The maximum zone-centre phonon frequency without LO shift and Poisson's ratio of 6 crystals of space group Pmn2_1 that contain selenium were calculated with SevenNet-0 in SevenNet 0.13.0 and are listed below.

```
crystal     max. phonon at Γ, no LO shift (cm⁻¹)  Poisson's ratio
Zn2TeSe                                      182           0.3472
NaBiSeS                                      213           0.3369
CoAg2GeSe4                                   219           0.3717
Mg2TeSe                                      260           0.3397
In2SeS                                       264           0.3085
Al2SeS                                       411           0.2466
```

In most cases, the crystal with the higher Poisson's ratio has the lower maximum zone-centre phonon frequency without LO shift. Counterexample: CoAg2GeSe4 and Zn2TeSe. Poisson's ratio: 0.3717 and 0.3472. Maximum zone-centre phonon frequency without LO shift: 219 cm⁻¹ and 182 cm⁻¹. So CoAg2GeSe4 has the higher Poisson's ratio and yet the higher maximum zone-centre phonon frequency without LO shift. Range of the Poisson's ratio: from 0.2466 for Al2SeS to 0.3717 for CoAg2GeSe4.